## Data set: maximum atomic spin moment and band gap of crystals of space group P2/m

We calculate the maximum atomic spin moment and band gap of 7 crystals of space group P2/m with HSE06, running VASP, and collect the results in this table. A prior relaxation with r2SCAN provides the crystal structures for these calculations. The calculations do not produce the mean atomic mass. We compute it from the formula.

| crystal | max. spin moment of an atom (μB) | band gap (eV) | mean atomic mass (u) |
|---|---|---|---|
| MnGaTe2I | 4.501 | 0.4 | 101.4 |
| MnGaSe2I | 4.479 | 1.2 | 81.9 |
| VCuCl2F | 2.646 | 2.9 | 40.9 |
| Al7Co3Ni2Pt2 | 1.477 | 0.0 | 62.4 |
| Al7Co5Pt2 | 1.265 | 0.0 | 62.4 |
| CoCuPd2O4 | 0.962 | 0.0 | 49.9 |
| TiCu3O4 | 0.724 | 1.9 | 37.8 |

The maximum atomic spin moment ranges from 0.724 μB for TiCu3O4 to 4.501 μB for MnGaTe2I. Crystals with a higher mean atomic mass mostly have a larger maximum atomic spin moment as well. Al7Co5Pt2 breaks the pattern relative to VCuCl2F. Its mean atomic mass is higher (62.4 u against 40.9 u), while its maximum atomic spin moment is smaller (1.265 μB against 2.646 μB). Averaged over the 3 crystals that contain cobalt, the maximum atomic spin moment comes to 1.235 μB. The other crystals give a mean of 3.087 μB.

Whether all of these crystals can be made lies outside what these calculations show. Some are known only on paper.